### Calculated densities of states near the Fermi level of crystals that contain potassium

Here we compare 8 crystals that contain potassium in terms of their densities of states near the Fermi level. The values were computed with r2SCAN, using VASP. These calculations start from structures previously relaxed with PBEsol. Unlike the other columns, the mean atomic mass is not calculated but read off from the formula.

| crystal | structure | mean atomic mass (u) | DOS within 0.2 eV of the Fermi level (states/eV per atom) |
|---|---|---|---|
| K2PdF4 | I4/mmm | 37.2 | 0.221 |
| KLaTa2O6 | P4/mmm | 63.6 | 0.267 |
| KRu2BiO6 | P4/mmm | 54.6 | 0.470 |
| KNbCuN2 | P-4m2 | 44.7 | 0.501 |
| KScRu2O6 | P4/mmm | 38.2 | 0.523 |
| RbKRhF6 | F-43m | 37.9 | 0.805 |
| KNi2Se2 | I4/mmm | 62.9 | 1.047 |
| K2WCl6 | Fm-3m | 52.7 | 1.082 |

No clear connection between the mean atomic mass and the density of states near the Fermi level emerges from these data.